# Crystals that contain germanium, computed density, band gap and mean nearest-neighbour distance

This entry records calculated density, band gap and mean nearest-neighbour distance for 9 crystals that contain germanium. All values were obtained with LDA as implemented in SIESTA.

| crystal | structure | density (g/cm³) | band gap (eV) | mean nearest-neighbour distance (Å) |
|---|---|---|---|---|
| ZrGe2 | Cmcm | 7.440 | 0.000 | 2.6646 |
| Zr3Ta3Ge2C4 | P3m1 | 8.287 | 0.000 | 2.1471 |
| Si3GePb2C4 | R3m | 6.845 | 0.000 | 2.0366 |
| Si4Ge2PbC3 | Imm2 | 5.240 | 0.000 | 2.0360 |
| Si7Ge | Amm2 | 2.756 | 0.382 | 2.3535 |
| ZnGeAsP | P-4 | 4.834 | 0.773 | 2.3738 |
| GeSiC2 | P3m1 | 4.700 | 1.597 | 1.9084 |
| SiGeN2 | R3m | 4.143 | 1.661 | 1.8114 |
| Si3GeO8 | Pmmm | 4.861 | 3.865 | 1.7767 |

Although the density is almost identical for ZnGeAsP and Si3GeO8, at 4.834 g/cm³ and 4.861 g/cm³, their band gap differs markedly: 0.773 eV against 3.865 eV. On the whole, the band gap is smaller where the density is higher, though the tendency is not strict. Si3GeO8 and Si7Ge run against this tendency. Si3GeO8 has the higher density of the two (4.861 g/cm³ against 2.756 g/cm³), yet its band gap is larger (3.865 eV against 0.382 eV).